**Computed band gap, electron affinity and ionisation energy for films that contain titanium**

We calculated the band gap, electron affinity and ionisation energy of 14 films that contain titanium with HSE06, using VASP 6.6.1. The results are given in the table. Structural relaxation had been done with PBE before these calculations.

\begin{tabular}{lrrrrr}
\hline
crystal & crystal structure & film & band gap (eV) & electron affinity (eV) & ionisation energy (eV) \\
\hline
TiSiO4(010) & Cmmm & 15.9 Å & 2.41 & 6.2 & 8.6 \\
TiS2(001) & Fd-3m & 9.8 Å & 0.94 & 5.5 & 6.4 \\
TiSnS4(110) & Imma & 7.6 Å & 1.40 & 5.3 & 6.7 \\
TiSnO4(110) & I4\_1md & 9.5 Å & 3.86 & 5.1 & 8.9 \\
MgTi2O5(010) & Cmcm & 9.8 Å & 4.19 & 4.6 & 8.7 \\
HfTiO4(100) & P2\_1 & 9.9 Å & 3.87 & 4.4 & 8.3 \\
TiO2(100) & C2/m & 17.6 Å & 4.28 & 4.2 & 8.5 \\
TiGe2O6(001) & C2 & 17.6 Å & 5.69 & 3.7 & 9.4 \\
RbNaTiF6(110) & F-43m & 12.0 Å & 6.45 & 3.5 & 10.0 \\
ZrTiO4(001) & – & 8 Å, O at the surface & 3.95 & 3.3 & 7.2 \\
TiSiC2(11-20) & P3m1 & 6.4 Å & 1.70 & 3.2 & 4.9 \\
TiC(110) & zinc blende & 11.7 Å & 0.81 & 3.1 & 3.9 \\
TiHgN2(11-20) & P3m1 & 3.4 Å & 2.68 & 2.4 & 5.1 \\
Ba2TiO4(001) & I4/mmm & 13.5 Å & 3.17 & 1.0 & 4.1 \\
\hline
\end{tabular}

There is a tendency for the ionisation energy to increase with the band gap. An exception is Ba2TiO4(001). Its band gap is larger than that of TiSnS4(110) (3.17 eV against 1.40 eV), but its ionisation energy is lower: 4.1 eV against 6.7 eV.